Here you will find 15 films that contain tin, each with its work function and density of states near the Fermi level as calculated in CP2K at the PBE level. The structures used here come from an earlier relaxation with PBEsol.

| crystal | crystal structure | film | work function (eV) | DOS within 0.2 eV of the Fermi level (states/eV per atom) |
|---|---|---|---|---|
| IrSnO4(110) | I4_1md | 4.6 Å | 5.93 | 0.8 |
| SnGeSiC(11-20) | P3m1 | 5.6 Å | 4.88 | 0.3 |
| Nb9Ga2Sn(111) | – | 7 Å, Ga at the surface | 4.78 | 1.3 |
| Ni3Sn(100) | Pmmn | 4.2 Å | 4.74 | 1.5 |
| AlCu4Ag2Sn(100) | – | 9 Å, Al at the surface | 4.71 | 0.4 |
| CuSnO2(100) | P4/nmm | 7.6 Å | 4.58 | 0.4 |
| CuAgPdSn(100) | Pmn2_1 | 9.0 Å | 4.57 | 0.4 |
| CoAg2Sn2(11-20) | P-6m2 | 6.6 Å | 4.42 | 0.7 |
| WGeSn(100) | C2/m | 17.3 Å | 4.42 | 0.6 |
| CuAuSn2(010) | Imm2 | 5.2 Å | 4.42 | 0.6 |
| Nb2CoCuSn2(11-20) | P3m1 | 4.3 Å | 4.37 | 1.0 |
| CoSn2(101) | I4/mcm | 10.2 Å | 4.32 | 0.7 |
| ZnNiSn2(10-10) | P-3m1 | 7.2 Å | 4.21 | 0.7 |
| In3Sn2(001) | – | 11 Å, Sn at the surface | 4.09 | 0.5 |
| Zr2SnC(11-20) | P6_3/mmc | 5.0 Å | 3.28 | 0.6 |

The highest density of states near the Fermi level belongs to Ni3Sn(100), and the lowest to SnGeSiC(11-20). The density of states near the Fermi level does not follow the work function in any clear way here.